# Change in volume per atom, substitution energy and distance to the site's neighbours of manganese-doped crystals that contain carbon

Calculations with SevenNet-0 in SevenNet 0.13.0 give the change in volume per atom, substitution energy and distance to the site's neighbours of the 8 manganese-doped crystals that contain carbon listed in the table below.

```
crystal,crystal structure,defect,change in volume (%),substitution energy (eV),mean distance to neighbours (Å)
Nb4VC2N3,P-6m2,"Mn-doped, cell of 40 atoms",-0.26,1.21,2.1235
TiNbCN,R3m,"Mn-doped, cell of 28 atoms",-0.47,3.07,2.2127
Hf2Ti2C3N,R-3m,"Mn-doped, cell of 32 atoms",-0.48,3.02,2.1922
ZrNbC2,R-3m,"Mn-doped, cell of 28 atoms",-0.70,2.61,2.2651
ZrCr3Al2C2,P3m1,"Mn-doped, cell of 32 atoms",-0.95,-0.26,1.8807
TiVC2,P4/mmm,"Mn-doped, cell of 32 atoms",-0.98,1.96,2.0662
HfTa2C3,I4/mmm,"Mn-doped, cell of 30 atoms",-1.28,3.12,2.2345
HfMoC,P3m1,"Mn-doped, cell of 27 atoms",-2.38,2.00,2.0769
```

As a broad tendency, the crystals with the higher substitution energy are also those with the larger distance to the site's neighbours, but the tendency admits exceptions. The tendency does not hold for Mn-doped TiNbCN and Mn-doped ZrNbC2. Here the crystal with the higher substitution energy, Mn-doped TiNbCN (3.07 eV against 2.61 eV), has the smaller distance to the site's neighbours: 2.2127 Å against 2.2651 Å. Of all the crystals in the table, Mn-doped ZrNbC2 has the largest distance to the site's neighbours, 2.2651 Å, and Mn-doped ZrCr3Al2C2 the smallest, 1.8807 Å. The defect energies assume neutral defects, with atoms exchanged with the pure elements.